Calculated Young's modulus, formation energy and density of states near the Fermi level for crystals that contain silver

This table gathers the Young's modulus, formation energy and density of states near the Fermi level of 8 crystals that contain silver, all computed at the PBE+D3(BJ) level with CP2K 2026.2.

```
crystal  structure  Young's modulus (GPa)  formation energy (eV/atom)  DOS within 0.2 eV of the Fermi level (states/eV per atom)
Ag2Bi3       P-3m1                     26                       0.126                                                       0.43
Li3Ag       I4/mmm                     32                      -0.156                                                       0.36
Li3Ag        Fm-3m                     26                      -0.156                                                       0.36
Li3Ag     P6_3/mmc                     41                      -0.148                                                       0.34
Ag2Hg       P6/mmm                     43                       0.089                                                       0.32
LiInAg2    Heusler                     56                      -0.239                                                       0.27
LiAlAg2    Heusler                    106                      -0.283                                                       0.26
ZnAg     CsCl type                     80                      -0.060                                                       0.24
```

As a rule, though not without exceptions, the density of states near the Fermi level falls as the Young's modulus rises. The tendency does not hold everywhere. For LiAlAg2, the Young's modulus is 106 GPa, above the 80 GPa of ZnAg, but the density of states near the Fermi level of LiAlAg2, 0.26 states/eV per atom, is higher than that of ZnAg, 0.24 states/eV per atom.